### Calculation of ionisation energy, minimum direct gap, surface energy and electron affinity for films with (100) faces

For 14 films with (100) faces, the ionisation energy, minimum direct gap, surface energy and electron affinity were calculated with PBE using CP2K, and the values are given below.

| crystal | crystal structure | film | ionisation energy (eV) | minimum direct gap (eV) | surface energy (J/m²) | electron affinity (eV) |
|---|---|---|---|---|---|---|
| BaSrF4(100) | Pmn2_1 | 4.0 Å | 7.79 | 6.4 | 0.31 | 1.361 |
| Ba4In2Te2S5(100) | P4/mbm | 8.5 Å | 4.90 | 2.1 | 0.37 | 2.868 |
| ScAlN2(100) | C2/m | 19.7 Å | 4.14 | 1.0 | 1.06 | 3.123 |
| ZnCd4Te5(100) | Imm2 | 4.6 Å | 5.43 | 2.2 | 0.16 | 3.225 |
| NaZnSb(100) | P4/nmm | 8.9 Å | 3.48 | 0.2 | 0.33 | 3.303 |
| Li3PSe4(100) | I-42m | 6.0 Å | 5.24 | 1.9 | 0.35 | 3.381 |
| MgZnO2(100) | Pmn2_1 | 6.6 Å | 5.85 | 2.2 | 1.14 | 3.705 |
| ZrO2(100) | P4_2/mnm | 12.3 Å | 7.66 | 3.6 | 1.05 | 4.022 |
| In5AsP4(100) | Imm2 | 8.5 Å | 5.23 | 1.1 | 0.55 | 4.092 |
| SiO2(100) | rutile | 8.5 Å | 8.98 | 4.7 | 1.10 | 4.265 |
| NbAlO4(100) | C2/m | 11.7 Å | 7.71 | 3.3 | 1.37 | 4.446 |
| ZnGeN2(100) | Pna2_1 | 8.3 Å | 5.52 | 1.1 | 1.51 | 4.458 |
| Nb2O5(100) | C2/m | 19.5 Å | 5.82 | 1.9 | 0.58 | 4.494 |
| NbVO5(100) | Pmn2_1 | 7.4 Å | 7.05 | 2.0 | 0.38 | 5.040 |

The smallest minimum direct gap was calculated for NaZnSb(100) and the largest for BaSrF4(100), with values of 0.2 eV and 6.4 eV respectively. Crystals with a larger minimum direct gap tend to have a higher ionisation energy as well. Against the trend, a larger minimum direct gap is found for Ba4In2Te2S5(100) than for ZnGeN2(100) (2.1 eV and 1.1 eV), whereas the ionisation energy of Ba4In2Te2S5(100) is lower: 4.90 eV, compared with 5.52 eV.